The table below lists the ionisation energy and surface energy of 10 films that contain thorium, calculated with r2SCAN in VASP.

| crystal | crystal structure | film | ionisation energy (eV) | surface energy (J/m²) |
|---|---|---|---|---|
| ThAgPO(100) | P4/nmm | 7.9 Å | 3.30 | 1.456 |
| ThPdSn(110) | half-Heusler | 14.2 Å | 3.52 | 1.431 |
| Th2CeO6(001) | Immm | 17.5 Å | 4.62 | 1.382 |
| ThSeO(100) | P4/nmm | 6.0 Å | 4.96 | 1.192 |
| ThTi2O6(010) | C2/m | 5.7 Å | 6.27 | 1.141 |
| ThGeO4(001) | I4_1/a | 11.5 Å | 7.05 | 1.078 |
| ThHfSi2O8(100) | I-4m2 | 3.4 Å | 7.26 | 1.021 |
| ThBaTe4(110) | C2/m | 11.4 Å | 5.07 | 0.524 |
| ThNa2F6(10-10) | P-62m | 15.6 Å | 8.27 | 0.331 |
| ThCl4(110) | I4_1/amd | 9.0 Å | 8.54 | 0.296 |

No crystal in the table exceeds the ionisation energy of ThCl4(110), which is 8.54 eV, and none falls below that of ThAgPO(100), which is 3.30 eV. There is a general tendency for the ionisation energy to be lower in crystals with a higher surface energy. The tendency does not hold for ThGeO4(001) and ThBaTe4(110): with 1.078 J/m² the surface energy of ThGeO4(001) is higher than the 0.524 J/m² of ThBaTe4(110), while the ionisation energy of ThGeO4(001), 7.05 eV, is higher than that of ThBaTe4(110), 5.07 eV.